Here we look at 7 films that contain sulfur. Their ionisation energy, minimum direct gap, electron affinity and surface energy, as listed below, are results of calculations with PBE, performed in VASP 6.6.1.

```
crystal,crystal structure,film,ionisation energy (eV),minimum direct gap (eV),electron affinity (eV),surface energy (J/m²)
LaSO(110),Cmce,8.2 Å,3.8,2.052,1.843,0.812
Pb6SeS5(10-10),P-3m1,11.1 Å,4.9,0.866,4.003,0.355
SrLiSbS3(001),P2_1/c,12.1 Å,5.0,1.818,3.173,0.295
SnSeS(110),Imma,13.5 Å,5.8,0.483,5.347,0.244
Cd3TeSeS(010),Imm2,8.9 Å,5.4,1.153,4.276,0.236
Pb2SeS(110),P4mm,18.4 Å,4.5,1.019,3.512,0.164
SnPb4S5(100),I4/mmm,4.2 Å,4.7,1.685,3.123,0.157
```

Broadly speaking, the electron affinity decreases as the minimum direct gap increases in this set, so that a larger minimum direct gap generally means a smaller electron affinity. Not every crystal fits this picture. For SrLiSbS3(001) the minimum direct gap is 1.818 eV, which is larger than the 1.685 eV of SnPb4S5(100), but for SnPb4S5(100) the electron affinity is 3.123 eV, and that of SrLiSbS3(001), 3.173 eV, is larger. Of the crystals in the table, LaSO(110) has the largest minimum direct gap, 2.052 eV, and SnSeS(110) has the smallest, 0.483 eV.